The table that follows gives calculated values of formation energy, density and volume per atom for 8 crystals of space group P3m1 that contain carbon. All calculations were run in Quantum ESPRESSO with PBE.

\begin{tabular}{lrrr}
\hline
crystal & formation energy (eV/atom) & density (g/cm³) & volume per atom (Å³) \\
\hline
Si3Sn2C3 & 0.563 & 4.63 & 16.0 \\
Si3GeC2 & 0.205 & 3.78 & 13.2 \\
Si4GeC3 & 0.046 & 3.42 & 13.4 \\
ZrSi7C8 & -0.161 & 3.57 & 11.2 \\
HfSi5C6 & -0.161 & 4.75 & 11.4 \\
Zr2VCN2 & -1.245 & 6.74 & 11.2 \\
Hf2VCN2 & -1.273 & 11.26 & 11.0 \\
Ti2VCN2 & -1.285 & 5.48 & 9.4 \\
\hline
\end{tabular}

The highest formation energy in the table, 0.563 eV/atom, belongs to Si3Sn2C3, whereas Ti2VCN2 has the lowest, -1.285 eV/atom. Broadly speaking, volume per atom and formation energy move together: the crystals whose volume per atom is larger mostly show a higher formation energy. A comparison of Si4GeC3 with Si3GeC2 runs the other way. With 13.4 Å³ against 13.2 Å³, the volume per atom of Si4GeC3 is larger, while its formation energy, 0.046 eV/atom against 0.205 eV/atom, is lower.

These results do not settle whether every crystal in the list can be made, and some of them have been described only on paper.